# Overview of the outward shift of the neighbours, defect formation energy and maximum shift of a host atom of indium vacancies

Using CP2K 2026.2 with PBE, I obtained the outward shift of the neighbours, defect formation energy and maximum shift of a host atom of 6 indium vacancies, listed in the table below.

| crystal | crystal structure | defect | mean outward shift of neighbours (Å) | defect formation energy (eV) | max. shift of a host atom (Å) |
|---|---|---|---|---|---|
| GaInTeSe | – | In vacancy, sheet, cell of 35 atoms | −0.8 | 2.351 | 1.467 |
| In4AsN3 | P-43m | In vacancy, cell of 31 atoms | −0.8 | 1.620 | 2.231 |
| InSb | zinc blende | In vacancy, cell of 31 atoms | −0.4 | 2.395 | 0.428 |
| In4As3P | Amm2 | In vacancy (next to 4 As), cell of 31 atoms | −0.3 | 3.147 | 0.356 |
| In3As2P | Imm2 | In vacancy (next to 3 As and 1 P), cell of 29 atoms | −0.3 | 3.572 | 0.391 |
| InPd5As | P4/mmm | In vacancy, cell of 27 atoms | 0.0 | 3.252 | 0.046 |

As a rule, though with some exceptions, I find a higher defect formation energy for crystals whose outward shift of the neighbours is larger. For the In vacancy in InPd5As and the In vacancy in In3As2P, the trend is reversed: the In vacancy in InPd5As has the larger outward shift of the neighbours of the two (0.0 Å and −0.3 Å), but the defect formation energy of the In vacancy in InPd5As (3.252 eV) is lower than that of the In vacancy in In3As2P (3.572 eV). The In vacancy in In3As2P has the highest defect formation energy in the table, at 3.572 eV, while the lowest defect formation energy, 1.620 eV, belongs to the In vacancy in In4AsN3.

Defect energies refer to neutral defects, with atoms exchanged with the pure elements.